A comparison of effective electron masses across crystals of three elements

This table summarises the effective electron masses of 11 crystals of three elements. The values are not measured but were calculated with mBJ in VASP. The structures used here are those obtained from a previous relaxation with PBE. The mean atomic mass given in the table is not a result of the calculations but follows directly from the formula.

| crystal | mean atomic mass (u) | electron mass (mₑ) |
|---|---|---|
| In3As2P (I-4m2) | 87.5 | 0.05 |
| ZnCd2Te3 (Cm) | 112.2 | 0.15 |
| NaLiTe2 (P6_3/mmc) | 71.3 | 0.28 |
| AlInO3 (Cm) | 38.0 | 0.37 |
| MgZn2O3 (Cmc2_1) | 33.8 | 0.39 |
| Si3Ge3N8 (Imm2) | 29.6 | 0.39 |
| NaAgCl2 (P4/mmm) | 50.4 | 0.44 |
| SiSb2O5 (Cmc2_1) | 44.0 | 0.47 |
| RbClO4 (F-43m) | 30.8 | 1.10 |
| Zr3HfO8 (Amm2) | 48.3 | 1.12 |
| LiPS3 (C2/m) | 26.8 | 1.60 |

Within this set, the largest effective electron mass belongs to LiPS3 (1.60 mₑ), while the smallest effective electron mass is found for In3As2P (0.05 mₑ). The mean atomic mass and the effective electron mass move in opposite directions in most cases, though not in every pair of crystals. Zr3HfO8 departs from this trend. Its mean atomic mass is higher than that of Si3Ge3N8 (48.3 u against 29.6 u), yet its effective electron mass is larger (1.12 mₑ against 0.39 mₑ). The comparison of NaAgCl2 with AlInO3 likewise departs from the trend. Here NaAgCl2 exhibits the higher mean atomic mass (50.4 u versus 38.0 u), yet its effective electron mass of 0.44 mₑ is larger than the 0.37 mₑ found for AlInO3.